The values below are calculated, not measured. They give the mean nearest-neighbour distance, maximum zone-centre phonon frequency without LO shift and elastic constant C11 of 18 crystals that contain tin, from SevenNet-l3i5 runs in SevenNet 0.13.0.

```
crystal       structure  mean nearest-neighbour distance (Å)  max. phonon at Γ, no LO shift (cm⁻¹)  C11 (GPa)
Ti2GeSnO6         Fm-3m                                 2.12                                853.79        340
W3SnC             Pm-3m                                 2.30                                439.24        340
Zr2SnPbO6        P4/mmm                                 2.27                                729.24        292
Co3Ag3Sn2           R3m                                 2.65                                193.74        197
Zr5AgSn3       P6_3/mcm                                 2.94                                194.77        172
Sn3N4              P31c                                 2.05                                699.36        166
Si2SnPbC2          P3m1                                 2.14                                803.02        158
ThPdSn     half-Heusler                                 2.95                                130.95        137
Mg4SiSnO8          P3m1                                 1.88                                863.67        133
Si8Ge3Sn           P3m1                                 2.41                                433.36        130
Ca6GeSnO2        P4/mmm                                 2.59                                304.40        106
Ca3SnO            Pm-3m                                 2.63                                282.74         94
Cu2AuSn         Heusler                                 2.76                                135.28         93
InCuPtSn          F-43m                                 2.88                                128.45         88
SiGeSn2             R3m                                 2.61                                312.04         73
Zn5SnTe6           P3m1                                 2.71                                180.79         59
CsKSn2Cl6        P4/mmm                                 3.02                                215.07         47
SrSn2Sb2          P-3m1                                 3.03                                123.87         34
```

In most cases, a crystal with a higher maximum zone-centre phonon frequency without LO shift has a smaller mean nearest-neighbour distance. This is a tendency, not a law. Among the departures from this tendency is CsKSn2Cl6. Its maximum zone-centre phonon frequency without LO shift of 215.07 cm⁻¹ exceeds the 135.28 cm⁻¹ of Cu2AuSn, whereas its mean nearest-neighbour distance (3.02 Å) is larger than the 2.76 Å found for Cu2AuSn.

The same happens with Zr5AgSn3 and Zn5SnTe6. Here Zr5AgSn3 has the higher maximum zone-centre phonon frequency without LO shift (194.77 cm⁻¹, while Zn5SnTe6 has 180.79 cm⁻¹). Still, Zr5AgSn3 has the larger mean nearest-neighbour distance: 2.94 Å against 2.71 Å. Mg4SiSnO8 has the highest maximum zone-centre phonon frequency without LO shift in the table, 863.67 cm⁻¹. SrSn2Sb2 has the lowest, 123.87 cm⁻¹. Group the crystals that contain oxygen. There are 5 of them, with a mean maximum zone-centre phonon frequency without LO shift of 606.77 cm⁻¹. The others average 306.92 cm⁻¹.